# Computed volume per atom and formation energy for crystals of space group Cmcm that contain nickel

Calculations with PBE, run in VASP 6.6.1, supply the volume per atom and formation energy of the 10 crystals of space group Cmcm that contain nickel in the table. The formula alone determines the mean atomic mass, so this column is not a calculated result.

| crystal | volume per atom (Å³) | mean atomic mass (u) | formation energy (eV/atom) |
|---|---|---|---|
| RbSmNiTe3 | 34.70 | 113 | -1.099 |
| Pr2Ga9Ni2Rh | 17.12 | 81 | -0.563 |
| Tb2Zn4Ga5Ni3 | 15.94 | 79 | -0.452 |
| Rb2NiAs2 | 29.91 | 76 | -0.402 |
| Ga3Ni5Ge2 | 13.21 | 65 | -0.356 |
| NdNi2GeC | 14.74 | 69 | -0.347 |
| CaIn4Ni | 23.09 | 93 | -0.301 |
| LiNiSi2 | 14.19 | 30 | -0.278 |
| Dy2Mn3Ni | 16.77 | 91 | -0.059 |
| Ga2Cd3Fe2Ni3 | 15.46 | 76 | -0.017 |

The volume per atom ranges from 13.21 Å³ for Ga3Ni5Ge2 to 34.70 Å³ for RbSmNiTe3. The table shows a tendency for the volume per atom to increase along with the mean atomic mass. One exception involves Dy2Mn3Ni and Rb2NiAs2. Although Dy2Mn3Ni has the higher mean atomic mass, with 91 u against 76 u, its volume per atom of 16.77 Å³ is smaller than that of Rb2NiAs2, 29.91 Å³. Of the crystals in the table, 4 contain gallium. Their mean volume per atom is 15.43 Å³, against 22.23 Å³ for the remainder.